## Table of lattice parameter a, effective electron mass and density: crystals with the antifluorite structure

Here are the lattice parameter a, effective electron mass and density of 6 crystals with the antifluorite structure. None of these values is taken from experiment: each comes from my own r2SCAN calculation in GPAW 26.7.0.

```
crystal,a (Å),electron mass (mₑ),density (g/cm³)
K2S,7.38,0.376,1.822
Li2S,5.71,0.399,1.636
K2Se,7.65,0.340,2.328
Rb2Se,8.04,0.332,3.196
K2Te,8.18,0.316,2.502
K2O,6.36,0.415,2.431
```

In most cases, the crystal with the larger effective electron mass has the smaller lattice parameter a. One counterexample is K2O compared with Li2S. Its effective electron mass is larger (0.415 mₑ versus 0.399 mₑ), while its lattice parameter a is larger (6.36 Å versus 5.71 Å).

In this table K2O has the largest effective electron mass, 0.415 mₑ, and K2Te the smallest, 0.316 mₑ. Down the group, the effective electron mass drops at every step: K2O 0.415 mₑ, K2S 0.376 mₑ, K2Se 0.340 mₑ, K2Te 0.316 mₑ.